Computed densities of states near the Fermi level of crystals of space group P-3m1

The table below lists the densities of states near the Fermi level of 12 crystals of space group P-3m1, calculated with PBE in GPAW 26.7.0. For the structure relaxation, LDA was used, which is not the method behind the values shown here. The mean atomic mass in the table is not a result of the calculations. It follows directly from the chemical formula.

| crystal | mean atomic mass (u) | DOS within 0.2 eV of the Fermi level (states/eV per atom) |
|---|---|---|
| AlNi2 | 48 | 0.529 |
| Co2NiSi6 | 38 | 0.222 |
| Co2RuSi6 | 43 | 0.341 |
| TiTaCrC | 73 | 0.934 |
| W2Te | 165 | 0.853 |
| W2Mo | 155 | 0.495 |
| TaVCrC | 74 | 0.727 |
| Co2PtSi6 | 53 | 0.249 |
| Ta2Te | 163 | 0.817 |
| Nb2Te | 104 | 0.982 |
| TaCrWC | 107 | 0.793 |
| Sc2VN3 | 30 | 0.271 |

In most cases, the crystals whose mean atomic mass is higher are also those whose density of states near the Fermi level is higher. W2Mo and TiTaCrC go against this tendency. The mean atomic mass is 155 u for W2Mo and 73 u for TiTaCrC, so it is higher for W2Mo, but the density of states near the Fermi level of W2Mo is lower: 0.495 states/eV per atom compared with 0.934 states/eV per atom. With 0.982 states/eV per atom, the density of states near the Fermi level of Nb2Te is the highest in this table. The density of states near the Fermi level of Co2NiSi6, 0.222 states/eV per atom, is the lowest.